We calculated gap between filled and empty levels and defect formation energy for 8 point defects in crystals that contain antimony. The runs used PBE+D3(BJ) in VASP. Results are in the table.

| crystal | crystal structure | defect | gap between filled and empty levels (eV) | defect formation energy (eV) |
|---|---|---|---|---|
| Bi2SbTe3 | P3m1 | Sb vacancy (site 2 of 2), cell of 35 atoms | 0.000 | 1.755 |
| Sb2Te2S | R3m | Sb vacancy (3-fold site), cell of 34 atoms | 0.000 | 1.674 |
| SbSeI | Pnma | I-on-Se antisite, cell of 24 atoms | 0.000 | 0.778 |
| BiSbN2F2 | C2/c | Sb vacancy, cell of 23 atoms | 0.043 | 7.844 |
| Sb2SeSI2 | Pmn2_1 | Sb vacancy (5-fold site), cell of 23 atoms | 0.099 | 2.823 |
| Sb2Te2Se | P1 | Te-on-Se antisite (3-fold site), cell of 30 atoms | 0.119 | 0.236 |
| NbSbI4Cl4 | Imm2 | I vacancy (1-fold site), cell of 29 atoms | 0.161 | 1.638 |
| Bi3SbTe6 | R3m | Te vacancy (site 2 of 6), cell of 29 atoms | 0.360 | 1.955 |

The defect formation energy does not follow the gap between filled and empty levels in any clear way in this set.

All defects are neutral. Energies refer to exchange of atoms with the pure elements.